**Comparing volume per atom and formation energy across crystals of space group P4_2/mnm**

Below, the table shows the volume per atom and formation energy of 18 crystals of space group P4_2/mnm, as we calculate them with SevenNet-l3i5 in SevenNet.

```
crystal  volume per atom (Å³)  formation energy (eV/atom)
BeO                     7.295                      -2.745
TiO2                   10.702                      -3.017
Ta2CuO6                11.731                      -2.279
TaO2                   12.012                      -2.568
NbO2                   12.234                      -2.403
Ta2CdO6                12.815                      -2.463
ZnO                    13.002                      -1.415
CuBi2O6                13.477                      -0.696
Na3CuO3                13.655                      -1.148
Na3AgO3                15.275                      -0.989
Al3Co                  15.279                      -0.414
Zn3Co                  15.541                      -0.072
Ga3Co                  16.000                      -0.281
LuPt4P2                16.574                      -0.761
CoGe3                  17.165                      -0.037
CdO                    17.899                      -0.991
In3Co                  21.300                      -0.033
ZnSe                   24.901                      -0.662
```

In3Co has the highest formation energy in the table (-0.033 eV/atom), and TiO2 has the lowest formation energy (-3.017 eV/atom). Crystals with a larger volume per atom tend to have a higher formation energy as well. Compared with Al3Co, CdO goes against the trend. It has a larger volume per atom, 17.899 Å³ instead of 15.279 Å³, and still its formation energy of -0.991 eV/atom is lower than the -0.414 eV/atom of Al3Co.